Calculations with vdW-DF in SIESTA 5.4.2 were carried out for 12 crystals of three elements, and the resulting minimum direct gaps are collected in the table. Prior to these calculations, the geometries were relaxed using another method, PBEsol. No calculation is needed for the mean atomic mass, which is fixed by the formula of each crystal.

| crystal | minimum direct gap (eV) | mean atomic mass (u) |
|---|---|---|
| Ga3AlN4 (Cm) | 2.68 | 36.5 |
| ZrTiSe4 (P-4m2) | 0.22 | 75.8 |
| B2PN (R3m) | 1.71 | 16.7 |
| K4PdPt (R-3m) | 1.01 | 76.3 |
| Al3GaO6 (R3) | 5.11 | 24.7 |
| MgZnTe2 (P3m1) | 1.62 | 86.2 |
| AlGaO3 (R3c) | 4.18 | 28.9 |
| NaInSe2 (R-3m) | 1.50 | 73.9 |
| CoAgO2 (P6_3/mmc) | 0.57 | 49.7 |
| Si3SnO8 (P2/m) | 3.01 | 27.6 |
| InAlN2 (P3m1) | 0.16 | 42.5 |
| YVO4 (I4_1/a) | 2.78 | 34.0 |

A larger minimum direct gap mostly goes together with a lower mean atomic mass in this table. A counterexample is given by MgZnTe2 and InAlN2. Although MgZnTe2 has the larger minimum direct gap (1.62 eV against 0.16 eV), a higher mean atomic mass is obtained for it (86.2 u against 42.5 u). The largest minimum direct gap in the table is found for Al3GaO6 (5.11 eV), and the smallest minimum direct gap for InAlN2 (0.16 eV).